**Computed transverse speed of sound and elastic constant C11 of crystals of space group P3m1**

All values in this table were calculated with Stillinger-Weber, using LAMMPS. It covers the transverse speed of sound and elastic constant C11 of 8 crystals of space group P3m1.

```
crystal      transverse speed of sound (km/s)  C11 (GPa)
Zn2Cd4TeS5                              2.801        135
Zn8TeSe3S4                              2.670        149
ZnCd7Se8                                2.317        101
Zn5HgTe3Se3                             2.081        111
Cd3HgTe2Se2                             1.860         78
ZnCd3Te4                                1.851         77
ZnHg2Te3                                1.477         74
Hg4Te3Se                                1.369         66
```

A higher elastic constant C11 mostly went together with a higher transverse speed of sound. The trend did not hold for Zn8TeSe3S4 compared with Zn2Cd4TeS5. Although Zn8TeSe3S4 had the higher elastic constant C11 (149 GPa versus 135 GPa), its transverse speed of sound (2.670 km/s) was lower than that of Zn2Cd4TeS5 (2.801 km/s). The highest elastic constant C11 in the table belonged to Zn8TeSe3S4, at 149 GPa, and the lowest to Hg4Te3Se, at 66 GPa.